**Sheets that contain indium: minimum direct gap, electron affinity and ionisation energy**

Computed with LDA (SIESTA): minimum direct gap, electron affinity and ionisation energy for 9 sheets that contain indium.

```
crystal,form,minimum direct gap (eV),electron affinity (eV),ionisation energy (eV)
InSe,single layer,1.8,4.399,6.139
InTe,"parallel, Te over Te",1.3,3.985,5.247
BaIn2Te4,single layer,0.8,5.245,5.793
In2S3,single layer,1.1,5.996,6.900
GaIn2Se3,single layer,2.0,4.212,6.071
InS,4 layers,1.0,4.828,5.836
InI,single layer,2.0,2.859,4.826
In4Te2SeS,2 layers,1.0,4.555,5.475
In2Te5,single layer,1.3,4.017,5.097
```

For the 3 entries that contain sulfur, the minimum direct gap averages 1.0 eV. The remaining ones average 1.5 eV. The minimum direct gap and the electron affinity tend to move in opposite directions: larger minimum direct gap, smaller electron affinity. Compare GaIn2Se3 and InTe: the minimum direct gap of GaIn2Se3 is larger (2.0 eV against 1.3 eV), while its electron affinity is larger (4.212 eV against 3.985 eV).